Calculated substitution energy and gap between filled and empty levels of niobium-doped crystals that contain oxygen

Each of the 6 niobium-doped crystals that contain oxygen in the table was calculated with r2SCAN+rVV10 in the unnamed code, and the columns give the resulting substitution energy and gap between filled and empty levels.

| crystal | crystal structure | defect | substitution energy (eV) | gap between filled and empty levels (eV) |
|---|---|---|---|---|
| Y2O3 | C2/m | Nb-doped, cell of 30 atoms | 4.6 | 1.07 |
| Sr3V2O8 | R-3m | Nb-doped, cell of 26 atoms | 0.2 | 4.11 |
| LaVO4 | P2_1/c | Nb-doped, cell of 24 atoms | -0.2 | 3.90 |
| CaMo2PbO8 | I-4 | Nb-doped, cell of 24 atoms | -0.5 | 0.00 |
| MnSnO3 | R-3 | Nb-doped, cell of 40 atoms | -2.1 | 0.00 |
| PbO2 | Pa-3 | Nb-doped, cell of 48 atoms | -7.0 | 0.00 |

Most crystals with a larger gap between filled and empty levels also show a higher substitution energy, although the pattern is not strict. The tendency does not hold for Nb-doped Sr3V2O8 and Nb-doped Y2O3. With 4.11 eV against 1.07 eV, Nb-doped Sr3V2O8 leads in gap between filled and empty levels, while its substitution energy of 0.2 eV is lower than the 4.6 eV of Nb-doped Y2O3. All defects are neutral. Their energies are given for atoms exchanged with the pure elements.